# Comparing crystals of space group Cm by band gaps

Here the calculated band gaps are shown for 9 crystals of space group Cm. The values come from PBE+D3 calculations carried out in CP2K 2026.2. Before these calculations, the structures had been relaxed with a different method, PBE. The mean atomic mass in the table is not a result of the calculations. It follows directly from the chemical formula.

| crystal | band gap (eV) | mean atomic mass (u) |
|---|---|---|
| Rb6AlGaO6 | 2.42 | 50.39 |
| AlGa5N6 | 2.03 | 38.30 |
| Al2InN3 | 1.72 | 35.13 |
| Al2GaP3 | 1.71 | 36.10 |
| AlGaIn2O6 | 1.27 | 42.23 |
| AlGaIn2S6 | 1.06 | 51.87 |
| AlGaIn2Se6 | 0.49 | 80.02 |
| GaIn3Sb4 | 0.00 | 112.65 |
| AlGa3Bi2As2 | 0.00 | 100.49 |

In this table, a higher mean atomic mass mostly goes along with a smaller band gap. One exception is Rb6AlGaO6 compared with Al2GaP3: its mean atomic mass is higher, 50.39 u against 36.10 u, but its band gap of 2.42 eV is larger than the 1.71 eV of Al2GaP3. The series AlGaIn2O6 1.27 eV, AlGaIn2S6 1.06 eV, AlGaIn2Se6 0.49 eV differs only in one element, taken further down the same group each time. Along it, the band gap decreases at every step.